### Point defects in crystals that contain boron: substitution energy and distance to the site's neighbours

The table lists 20 point defects in crystals that contain boron with their substitution energy and distance to the site's neighbours. We calculate all values with PET-OMAD-S in UPET 0.3.1.

| crystal | crystal structure | defect | substitution energy (eV) | mean distance to neighbours (Å) |
|---|---|---|---|---|
| LiBC | P6_3/mmc | Zn-doped, cell of 54 atoms | 4.813 | 1.846 |
| AlB4PN4 | R3m | Si-doped, cell of 40 atoms | 3.368 | 1.709 |
| BP | Imm2 | Sn-doped, −1.2% biaxial strain in the (110) plane, cell of 32 atoms | 3.345 | 2.167 |
| Ni2B | I4/mcm | N-doped, cell of 24 atoms | 2.891 | 2.144 |
| YB2C2 | P4/mbm | Ti-doped, cell of 40 atoms | 2.232 | 2.619 |
| RuB2 | Pmmn | N-doped, cell of 24 atoms | 1.579 | 1.542 |
| AlB2Sb2As | P3m1 | Ge-doped, cell of 24 atoms | 1.155 | 2.047 |
| BaLaCuBO5 | P4bm | Ag-doped, cell of 36 atoms | 1.084 | 2.103 |
| YB4 | P4/mbm | Zr-doped, cell of 40 atoms | 0.957 | 2.779 |
| ZrB2 | P6/mmm | Nb-doped, cell of 24 atoms | 0.744 | 2.498 |
| Al4BSbAs4 | Cm | Ge-doped, cell of 30 atoms | 0.708 | 2.533 |
| Nb3B2 | P4/mbm | W-doped, cell of 30 atoms | 0.529 | 2.428 |
| HfB2 | P6/mmm | Sc-doped, cell of 24 atoms | 0.162 | 2.494 |
| GaB2As3 | P3m1 | Zn-doped, cell of 48 atoms | 0.074 | 2.325 |
| VB2 | P6/mmm | Hf-doped, cell of 24 atoms | −0.039 | 2.353 |
| B2SbAs | P-4m2 | Ge-doped, cell of 32 atoms | −0.281 | 2.086 |
| LuOs3B2 | P6/mmm | Ru-doped, cell of 36 atoms | −0.393 | 2.165 |
| NbMoB4 | P6/mmm | Hf-doped, cell of 24 atoms | −0.885 | 2.434 |
| NbB2 | P6/mmm | Ti-doped, +1.2% biaxial strain in the (0001) plane, cell of 24 atoms | −1.104 | 2.408 |
| B4PN3 | Pmm2 | C-doped, cell of 32 atoms | −1.807 | 1.628 |

In this table the substitution energy and the distance to the site's neighbours show no clear relation. Group the crystals. Those that contain niobium (3 of them) average −0.487 eV in substitution energy. The remaining ones average 1.211 eV. The substitution energy ranges from −1.807 eV for C-doped B4PN3 to 4.813 eV for Zn-doped LiBC.

Here the defects are neutral. We give their energies for atoms exchanged with the pure elements.